## Elastic constant C33 and shear modulus of crystals that contain indium from calculation

We calculate the elastic constant C33 and shear modulus of 13 crystals that contain indium with PET-OMat-S, using UPET 0.3.1, and collect the results in the table below. Unlike the other columns, the mean atomic mass comes from the chemical formula, not from a calculation.

| crystal | structure | mean atomic mass (u) | C33 (GPa) | shear modulus (GPa) |
|---|---|---|---|---|
| Ga3In4Sb6As | R3m | 105 | 81.8 | 21.46 |
| AlGa2InSb4 | P-4m2 | 96 | 64.4 | 24.08 |
| AlInS3 | R3c | 48 | 127.0 | 34.66 |
| GaIn2BBi4 | P3m1 | 143 | 71.9 | 13.64 |
| GaIn4Sb2As3 | R3m | 100 | 87.3 | 23.23 |
| Al2In4Sb3N3 | P3m1 | 77 | 101.9 | 11.56 |
| In3BrCl2 | P-6m2 | 83 | 29.4 | 2.97 |
| Y3Sc3InN7 | R3m | 44 | 334.7 | 110.14 |
| Al4In4AsN7 | P3m1 | 46 | 243.9 | 55.11 |
| InCu2BiSb2 | R3m | 116 | 68.3 | 10.64 |
| Sc6InN7 | R-3m | 34 | 385.4 | 131.27 |
| In4Sb2PN | R3m | 93 | 93.0 | 8.12 |
| Al2InBi3 | P3m1 | 133 | 68.2 | 17.52 |

The elastic constant C33 ranges from 29.4 GPa for In3BrCl2 up to 385.4 GPa for Sc6InN7. In general, a higher mean atomic mass goes with a lower elastic constant C33 in this table. Compare Ga3In4Sb6As and In3BrCl2: the mean atomic mass is 105 u for Ga3In4Sb6As and 83 u for In3BrCl2, while the elastic constant C33 is 81.8 GPa and 29.4 GPa. So Ga3In4Sb6As has the higher mean atomic mass but a higher elastic constant C33. Another exception appears for GaIn2BBi4 and AlGa2InSb4. The mean atomic mass of GaIn2BBi4 is higher than that of AlGa2InSb4, at 143 u versus 96 u, but GaIn2BBi4 has a higher elastic constant C33: 71.9 GPa compared with 64.4 GPa. Split the table into the 5 crystals that contain nitrogen and the rest. The mean elastic constant C33 is 231.8 GPa in the first group and 74.8 GPa in the second.